For 9 point defects in crystals that contain nickel, the maximum shift of a host atom and outward shift of the neighbours listed here were calculated with EAM, using LAMMPS.

| crystal | crystal structure | defect | max. shift of a host atom (Å) | mean outward shift of neighbours (Å) |
|---|---|---|---|---|
| Al3Ni | Pmmm | Ni-on-Al antisite (next to 10 Al and 2 Ni), cell of 32 atoms | 0.09 | −0.06 |
| Ni7Ag | Fm-3m | Ni vacancy (next to 2 Ag and 10 Ni), cell of 31 atoms | 0.16 | −0.02 |
| Fe4CoNi3 | Cmmm | Ni-on-Fe antisite, cell of 32 atoms | 0.01 | 0.00 |
| FeCo2Ni4Pt | P-4m2 | Pt-on-Fe antisite, cell of 32 atoms | 0.03 | 0.02 |
| FeNi6Pt | P4/mmm | Ni vacancy (next to 4 Fe and 8 Ni), cell of 31 atoms | 0.04 | −0.03 |
| CoNiCu | P3m1 | Ni-on-Co antisite, cell of 27 atoms | 0.00 | 0.00 |
| FeNi | Fmmm | Ni vacancy (next to 6 Fe and 6 Ni), cell of 31 atoms | 0.03 | −0.02 |
| FeNi3Pt4 | P-4m2 | Fe-on-Ni antisite (next to 4 Ni and 8 Pt), cell of 32 atoms | 0.01 | 0.00 |
| FeNi2Pd | P4/mmm | Ni-on-Pd antisite, cell of 32 atoms | 0.05 | −0.04 |

With 0.02 Å, the Pt-on-Fe antisite in FeCo2Ni4Pt has the largest outward shift of the neighbours in the table, and the Ni-on-Al antisite in Al3Ni has the smallest, at −0.06 Å. Broadly, the outward shift of the neighbours and the maximum shift of a host atom move in opposite directions, with some exceptions. One exception is the Ni vacancy in Ni7Ag: its outward shift of the neighbours is larger than that of the Ni-on-Pd antisite in FeNi2Pd (−0.02 Å against −0.04 Å), yet its maximum shift of a host atom, 0.16 Å, is larger than that of the Ni-on-Pd antisite in FeNi2Pd, 0.05 Å. On average, the outward shift of the neighbours is 0.01 Å for the 3 crystals that contain cobalt, against −0.03 Å for the rest.